The values of net spin moments per atom in this table are calculated, not measured. They come from PBEsol runs in Quantum ESPRESSO for 14 crystals that contain cobalt. The mean atomic mass needs no calculation. The formula fixes it.

| crystal | structure | mean atomic mass (u) | net moment per atom (μB) |
|---|---|---|---|
| FeCo2Pt | Pmm2 | 92.2 | 1.6 |
| FeCo2Si | Heusler | 50.4 | 1.3 |
| Fe3CoNi8 | C2/m | 58.0 | 1.3 |
| Co5CuPt2 | P3m1 | 93.5 | 1.1 |
| Mn2CoNi12Pt | I4/mmm | 66.8 | 1.0 |
| CoNi2 | C2/m | 58.8 | 1.0 |
| Li4Fe3CoO8 | R-3m | 23.9 | 0.9 |
| V2FeCo5N2 | Fmmm | 48.0 | 0.6 |
| ScInCo6N2 | P4/mmm | 54.1 | 0.5 |
| Ba2CoSi2O7 | P-42_1m | 41.8 | 0.2 |
| Nb3Co3SiGe2 | P-62m | 69.9 | 0.2 |
| Co2Si | Pnma | 48.7 | 0.1 |
| AlGaCoPd | P4mm | 65.5 | 0.1 |
| CoIrRu | P3m1 | 117.4 | 0.0 |

Of all entries, FeCo2Pt shows the largest net spin moment per atom (1.6 μB). The smallest net spin moment per atom belongs to CoIrRu (0.0 μB). No clear link between mean atomic mass and net spin moment per atom appears here. The 5 crystals that contain iron have a mean net spin moment per atom of 1.1 μB. The others have a mean of 0.5 μB. These results do not settle whether each crystal can be made. Some are purely theoretical.